### Lattice parameter a and formation energy in a set of crystals with the zinc-blende structure

This section reports calculated values of the lattice parameter a and formation energy for 18 crystals with the zinc-blende structure. All calculations were carried out in VASP 6.6.1 at the rev-vdW-DF2 level.

| crystal | a (Å) | formation energy (eV/atom) |
|---|---|---|
| AsS | 5.929 | 0.4128 |
| PbSe | 6.847 | -0.2980 |
| GaSb | 6.173 | -0.1262 |
| ZnO | 4.594 | -1.5778 |
| CuS | 5.185 | -0.2832 |
| BiI | 7.485 | 0.3836 |
| TlI | 7.826 | -0.6804 |
| SnO | 5.443 | -0.9718 |
| SnSe | 6.731 | -0.1572 |
| BN | 3.618 | -1.3727 |
| SnTe | 7.161 | 0.0314 |
| SnS | 6.479 | -0.2415 |
| CO | 4.346 | 2.1276 |
| ZnTe | 6.137 | -0.4222 |
| GaTe | 6.576 | -0.0178 |
| GeS | 6.058 | -0.0275 |
| GeSe | 6.306 | 0.0549 |
| HS | 4.395 | 0.7413 |

The formation energy and the lattice parameter a do not appear to be related in any systematic way for these crystals. The crystals TlI and BN mark the two ends of the range in lattice parameter a, with 7.826 Å and 3.618 Å, respectively.